# A comparison of electron affinity and minimum direct gap among films with (110) faces

The table below lists the electron affinity and minimum direct gap of 16 films with (110) faces, all calculated with PBEsol in SIESTA. Before these calculations, the structures were relaxed with a different method, r2SCAN.

| crystal | crystal structure | film | electron affinity (eV) | minimum direct gap (eV) |
|---|---|---|---|---|
| K2NaAlF6(110) | Fm-3m | 8.6 Å | 1.7 | 5.7 |
| ZrSiO4(110) | I4_1/amd | 4.7 Å | 3.9 | 3.9 |
| WSnO4(110) | I4_1md | 4.8 Å | 2.8 | 3.4 |
| AlN(110) | zinc blende | 12.4 Å | 2.9 | 2.9 |
| SnC(110) | zinc blende | 5.3 Å, H-capped | 2.4 | 2.6 |
| Cs2PtH3F3(110) | Fmm2 | 9.3 Å | 2.9 | 2.4 |
| Si(110) | Ia-3 | 4.7 Å, H-capped | 3.0 | 2.1 |
| LaSO(110) | Cmce | 8.0 Å | 1.6 | 2.1 |
| MgZn4O5(110) | I4/mmm | 6.4 Å | 3.4 | 1.9 |
| Ge(110) | Ia-3 | 4.9 Å, H-capped | 3.2 | 1.6 |
| AlAs(110) | zinc blende | 12.1 Å | 4.3 | 1.6 |
| SiC(110) | zinc blende | 15.4 Å, H-capped | 3.5 | 1.6 |
| HgCdTe2(110) | Pmc2_1 | 4.0 Å | 3.6 | 1.6 |
| AlGa2As3(110) | Cmc2_1 | 11.8 Å | 3.7 | 1.5 |
| Cd3TeSe2(110) | Cmc2_1 | 13.0 Å | 4.3 | 1.3 |
| InAgSe2(110) | I-42d | 8.8 Å | 4.4 | 1.2 |

The minimum direct gap and the electron affinity broadly move in opposite directions. Where the minimum direct gap is larger, the electron affinity is usually smaller. The trend does not hold for every pair. For ZrSiO4(110) the minimum direct gap is 3.9 eV, larger than the 2.1 eV of Si(110), but the electron affinity of ZrSiO4(110) is 3.9 eV, which is larger than the 3.0 eV found for Si(110). The two ends of the range in electron affinity are marked by InAgSe2(110), with 4.4 eV, and by LaSO(110), with 1.6 eV.